# Mean nearest-neighbour distance, lattice parameter c and density of crystals of space group Amm2

This table covers 8 crystals of space group Amm2. Listed are mean nearest-neighbour distance, lattice parameter c and density, calculated at the Stillinger-Weber level with LAMMPS. Mean atomic mass comes directly from the chemical formula, not from the calculations.

\begin{tabular}{lrrrr}
\hline
crystal & mean nearest-neighbour distance (Å) & c (Å) & density (g/cm³) & mean atomic mass (u) \\
\hline
Hg8Te6SeS & 2.67 & 12.660 & 8.1 & 155.1 \\
ZnHg3Te4 & 2.72 & 12.766 & 7.6 & 147.2 \\
ZnHg3S4 & 2.44 & 11.518 & 7.0 & 99.4 \\
Zn3HgTe4 & 2.66 & 12.388 & 6.4 & 113.4 \\
ZnCd3Te4 & 2.73 & 12.771 & 5.8 & 114.1 \\
Zn3CdTe4 & 2.66 & 12.380 & 5.7 & 102.4 \\
Zn3CdTe2S2 & 2.48 & 11.892 & 5.2 & 78.5 \\
Zn2Cd2SeS3 & 2.43 & 11.304 & 4.8 & 66.3 \\
\hline
\end{tabular}

Density and mean atomic mass tend to rise together: where density is higher, mean atomic mass is usually higher. ZnHg3S4 and ZnCd3Te4 do not fit this pattern. Density is higher for ZnHg3S4 (7.0 g/cm³ against 5.8 g/cm³), while its mean atomic mass is lower (99.4 u against 114.1 u). With a volume per atom of 32.5 Å³ against 23.7 Å³, the atoms of ZnCd3Te4 take up more room than those of ZnHg3S4. This more than compensates for their higher mass and makes ZnCd3Te4 the less dense crystal. At the top of the density range is Hg8Te6SeS with 8.1 g/cm³. At the bottom is Zn2Cd2SeS3 with 4.8 g/cm³. Averaged over the 4 crystals that contain cadmium, density is 5.4 g/cm³. Over the other crystals it is 7.3 g/cm³.

The calculations do not establish that all listed crystals can be made. Some exist only on paper.